# Computed maximum gap near the Fermi level, defect formation energy and maximum shift of a host atom across point defects in crystals that contain molybdenum

The table lists the maximum gap near the Fermi level, defect formation energy and maximum shift of a host atom of 17 point defects in crystals that contain molybdenum, calculated with PBE+D3(BJ) in the unnamed plane-wave code.

| crystal | crystal structure | defect | max. gap near the Fermi level (eV) | defect formation energy (eV) | max. shift of a host atom (Å) |
|---|---|---|---|---|---|
| WMo3SeS7 | P3m1 | Mo-on-W antisite, cell of 48 atoms | 0.579 | −0.186 | 0.0 |
| Mo4TeSe4S3 | Cm | S-on-Se antisite (site 3 of 4), cell of 24 atoms | 0.607 | −0.497 | 0.0 |
| Mo4SeS7 | P3m1 | S-on-Se antisite, cell of 48 atoms | 0.672 | −0.586 | 0.0 |
| WMo3Se3S5 | Cm | Se-on-S antisite (site 4 of 5), cell of 24 atoms | 0.713 | 0.570 | 0.0 |
| Mo2TeSe3 | P3m1 | Se-on-Te antisite, −1.5% biaxial strain in the (0001) plane, cell of 24 atoms | 0.678 | −0.840 | 0.0 |
| Mo2Te2SeS | P3m1 | Se-on-Te antisite (site 2 of 2), cell of 24 atoms | 0.457 | −0.675 | 0.0 |
| WMo3Se8 | P-6m2 | Se vacancy (site 3 of 4), cell of 35 atoms | 0.281 | 3.098 | 0.0 |
| W3MoSeS7 | P3m1 | S vacancy (site 4 of 7), cell of 47 atoms | 0.389 | 3.551 | 0.1 |
| WMoSe4 | P-6m2 | Se vacancy (next to 3 Mo), cell of 23 atoms | 0.222 | 3.179 | 0.1 |
| WMoS4 | P-6m2 | Li interstitial, cell of 25 atoms | 0.752 | −0.586 | 0.1 |
| WMo3Se4S4 | Cm | Se vacancy (site 2 of 4), cell of 23 atoms | 0.369 | 3.123 | 0.1 |
| W3MoS8 | P-6m2 | H interstitial, cell of 49 atoms | 0.398 | 1.652 | 0.1 |
| WMoO4 | P-6m2 | O interstitial, cell of 25 atoms | 0.573 | 3.018 | 0.7 |
| WMoSe2S2 | P-6m2 | S interstitial, cell of 25 atoms | 0.371 | 2.925 | 1.0 |
| MoS2 | P6_3/mmc | S interstitial, +0.75% biaxial strain in the (0001) plane, cell of 25 atoms | 0.340 | 4.113 | 1.0 |
| WMoSe3S | Cm | Se interstitial, cell of 25 atoms | 0.325 | 3.224 | 1.0 |
| Mo3TeSeS4 | Cm | Te interstitial, cell of 28 atoms | 0.428 | 5.000 | 1.6 |

- As a tendency, defect formation energy and maximum gap near the Fermi level move in opposite directions across these crystals.
- The Te interstitial in Mo3TeSeS4 has a higher defect formation energy than the Se vacancy in WMo3Se8 (5.000 eV against 3.098 eV), yet its maximum gap near the Fermi level is larger: 0.428 eV against 0.281 eV.
- The largest maximum gap near the Fermi level in the table belongs to the Li interstitial in WMoS4 (0.752 eV), the smallest to the Se vacancy in WMoSe4 (0.222 eV).

Defect energies are for neutral defects, with atoms exchanged with the pure elements.